Calculated values of electron affinity and band gap are given for 7 films that contain nitrogen. All calculations were carried out in VASP 6.6.1 at the r2SCAN+D3(BJ) level. The geometries are those obtained from an earlier relaxation with PBE.

```
crystal	crystal structure	film	electron affinity (eV)	band gap (eV)
Ga3InN4(10-10)	–	11 Å, In at the surface	4.268	0.629
In2PN(11-20)	P3m1	7.8 Å	4.606	0.842
Ge3N4(0001)	P6_3/m	7.8 Å	5.154	1.031
Zn3Si2GeN6(10-10)	P31m	4.7 Å	4.547	1.255
GaN(10-10)	–	11 Å, Ga at the surface	4.083	1.812
Al2GaAs2N(100)	Imm2	3.8 Å	3.357	2.564
Si3N4(0001)	P6_3/m	5.9 Å	3.703	2.692
```

Of all entries, Ge3N4(0001) has the largest electron affinity, at 5.154 eV, and Al2GaAs2N(100) the smallest, at 3.357 eV. For most crystals in the table, a larger electron affinity is accompanied by a smaller band gap. One deviation is found for Ge3N4(0001) and Ga3InN4(10-10). The electron affinity is 5.154 eV for Ge3N4(0001) and 4.268 eV for Ga3InN4(10-10), while the band gap is 1.031 eV and 0.629 eV, so the band gap of Ge3N4(0001) is larger despite its larger electron affinity.